# Crystals that contain rhodium: calculated Fermi velocities

The values in the table below are the Fermi velocities of 7 crystals that contain rhodium, calculated with HSE06 using the unnamed code. For the structures, I took the ones previously relaxed with r2SCAN. I included the mean atomic mass, though it comes from the formula alone and not from the calculations.

| crystal | structure | mean Fermi velocity (×10⁵ m/s) | mean atomic mass (u) |
|---|---|---|---|
| RhIrWMo | Pmmm | 8.85 | 144 |
| Rh2Ir | Immm | 6.03 | 133 |
| Rh2Ru | Immm | 6.42 | 102 |
| RhRu | P4/nmm | 7.04 | 102 |
| RhRu | WC type | 6.17 | 102 |
| NiRh2 | Immm | 3.71 | 88 |
| Al2RhRu | Heusler | 11.33 | 64 |

The Fermi velocity and the mean atomic mass do not seem to be connected in any obvious way here. The Fermi velocity ranges from 3.71 ×10⁵ m/s for NiRh2 up to 11.33 ×10⁵ m/s for Al2RhRu.